## Crystals that contain zinc: band gaps

We calculated band gaps for 10 crystals that contain zinc with LDA, using VASP 6.6.1, and put the results in the table below. The atomic positions and cells were relaxed with PBEsol first. The mean atomic mass follows directly from the chemical formula, so no calculation was needed for it.

| crystal | band gap (eV) | mean atomic mass (u) |
|---|---|---|
| Mg3ZnO4 (P4/mmm) | 2.6 | 25.3 |
| Ca2ZnN2 (I4/mmm) | 0.7 | 34.7 |
| Zn2Ga2O5 (P6_3/mmc) | 1.1 | 38.9 |
| ZnCoO2 (P3m1) | 0.0 | 39.1 |
| ZnCu2SnO4 (P-3m1) | 0.0 | 46.9 |
| ZnS (NiAs type) | 0.1 | 48.7 |
| Zn2SeS (Cm) | 1.5 | 60.4 |
| ZnBeTeSe (P3m1) | 1.2 | 70.2 |
| ZnTe (wurtzite) | 1.2 | 96.5 |
| Zn3Pt3Ge2 (Pm) | 0.0 | 115.8 |

There's no obvious trend connecting mean atomic mass with band gap in these data.